Density and shear modulus for a set of crystals of four elements

Below are density and shear modulus of 14 crystals of four elements. They come from PET-MAD-S 1.6 calculations run in UPET.

```
crystal       structure  density (g/cm³)  shear modulus (GPa)
Ca2Mg4AsN3           Cm              3.1                   51
Mg2CdC3N6          C2/m              3.3                   38
Li4Ge2Se5S           P1              3.6                   14
MgZnCd2S4          P3m1              4.0                   20
Si4Ge2SnC          P3m1              4.1                   43
Mg5Hg3SeS7         P3m1              4.4                   17
Al4In2As5N         P3m1              4.5                   37
GaCuSeS            P3m1              4.9                   26
Be4HgSe4S          Imm2              5.2                   42
AlIn2B3As6           Cm              5.3                   51
AlGaIn4Sb6           Cm              5.4                   23
Cd4TeSe2S            Pm              5.4                   14
Zn2Cd4Te3Se3         Cm              5.6                   17
Ti2RuWO8             Cm              5.8                   64
```

The shear modulus and the density show no clear relation in this table. For the 4 crystals that contain magnesium, the mean density is 3.7 g/cm³. For the rest it is 5.0 g/cm³. The highest density belongs to Ti2RuWO8. The lowest belongs to Ca2Mg4AsN3.